The table lists the shear modulus, elastic constant C11 and mean nearest-neighbour distance of 16 crystals that contain aluminium, calculated with PBE in SIESTA 5.4.2.

```
crystal           structure  shear modulus (GPa)  C11 (GPa)  mean nearest-neighbour distance (Å)
ScAlN2               P4/mmm                  170      466.0                                 2.17
YAlO3      cubic perovskite                  143      376.9                                 2.02
AlW3                  Pm-3n                  141      507.5                                 2.58
TiAl6W               P4/mmm                   92      207.7                                 2.71
Al6P5N                 P31m                   50      163.5                                 2.20
GaAlP2                 P3m1                   47      144.1                                 2.39
AlP             zinc blende                   46      123.3                                 2.40
AlGa2AsP2              P3m1                   46      139.1                                 2.42
AlP                wurtzite                   45      145.9                                 2.39
La3AlC                Pm-3m                   36      105.1                                 2.83
Al2SbAs               P-4m2                   34      109.3                                 2.57
Al3Sb2As               P3m1                   32      101.7                                 2.60
AlIn2Sb3              I-4m2                   22       74.5                                 2.80
K2AlF5               P4/mmm                   18       57.0                                 2.08
ZnAlAu         half-Heusler                   12      104.2                                 2.63
CaLiAlAg              F-43m                   11       54.1                                 2.97
```

At the ends of the range of the shear modulus stand ScAlN2 (170 GPa) and CaLiAlAg (11 GPa). A general tendency is seen: as the shear modulus becomes higher, the elastic constant C11 mostly becomes higher too. One departure from this is found for AlIn2Sb3 compared with ZnAlAu. The shear modulus is higher for AlIn2Sb3 (22 GPa against 12 GPa), but the elastic constant C11 is lower (74.5 GPa against 104.2 GPa).